## Minimum direct gap, density and volume per atom of crystals that contain selenium

The values below are calculated, not measured. They give the minimum direct gap, density and volume per atom of 12 crystals that contain selenium, from r2SCAN+D3(BJ) runs in VASP 6.6.1. The mean atomic mass needs no calculation. The formula fixes it.

```
crystal,structure,minimum direct gap (eV),density (g/cm³),volume per atom (Å³),mean atomic mass (u)
Bi2Te2Se,Cm,0.68,7.65,32.666,150.43
Se2C,Pbcn,2.36,3.17,29.645,56.65
Sb2Se3,R-3m,0.15,5.91,27.004,96.09
HgSe,P3_121,1.09,8.78,26.426,139.78
SnSe2,R-3m,0.82,5.83,26.272,92.22
ZnHgSe2,R3m,0.25,6.88,25.593,105.98
Hf2TeSeS2,Pm,0.40,6.88,25.246,104.61
Sn3Se4S2,P-1,1.30,5.38,25.246,81.79
Zr4TeSe4S3,Cm,0.28,4.97,25.201,75.38
HfSeS,P-3m1,1.36,6.78,23.626,96.51
Hf2TiSe3S3,Cm,0.56,6.01,22.666,81.99
Mo4Se7S,Cm,1.49,6.65,20.147,80.72
```

- Crystals with a higher density mostly have a higher mean atomic mass as well. There are exceptions.
- Among the departures from this tendency is Mo4Se7S. Its density of 6.65 g/cm³ exceeds the 5.83 g/cm³ of SnSe2, whereas its mean atomic mass (80.72 u) is lower than the 92.22 u found for SnSe2.
- In SnSe2 each atom takes up 26.272 Å³. In Mo4Se7S it takes up 20.147 Å³. This difference explains why SnSe2 is the less dense crystal, even with its heavier atoms. Density is simply mean atomic mass divided by volume per atom.
- Of all crystals here, HgSe has the highest density. Its value is 8.78 g/cm³. The lowest density belongs to Se2C, with 3.17 g/cm³.